Density of states near the Fermi level and elastic constant C44 for crystals with the Heusler structure

I calculated the density of states near the Fermi level and elastic constant C44 of 10 crystals with the Heusler structure with PBE, using GPAW, and put the results in the table below.

\begin{tabular}{lrr}
\hline
crystal & DOS within 0.2 eV of the Fermi level (states/eV per atom) & C44 (GPa) \\
\hline
Zn2AgAu & 0.24 & 52.1 \\
LiMg2Hg & 0.26 & 47.1 \\
ScZn2Au & 0.33 & 68.6 \\
LiZn2Au & 0.26 & 61.6 \\
V2RuW & 0.56 & 100.5 \\
Al2CoCu & 0.54 & 110.0 \\
LiPd2Sb & 0.42 & 53.3 \\
Li2LaIn & 0.30 & 27.1 \\
LiRu2W & 0.74 & 89.2 \\
ZrCu2Au & 0.60 & 81.8 \\
\hline
\end{tabular}

- In general, the elastic constant C44 and the density of states near the Fermi level go up together here. Where the elastic constant C44 is higher, the density of states near the Fermi level tends to be higher too.
- It doesn't hold for every pair. For Zn2AgAu I get an elastic constant C44 of 52.1 GPa and a density of states near the Fermi level of 0.24 states/eV per atom, for Li2LaIn an elastic constant C44 of 27.1 GPa and a density of states near the Fermi level of 0.30 states/eV per atom, so Zn2AgAu has the higher elastic constant C44 but its density of states near the Fermi level is lower.
- I get the highest elastic constant C44 for Al2CoCu, 110.0 GPa, and the lowest elastic constant C44 for Li2LaIn, 27.1 GPa.
- The 5 crystals that contain lithium have a mean elastic constant C44 of 55.7 GPa, the others one of 82.6 GPa.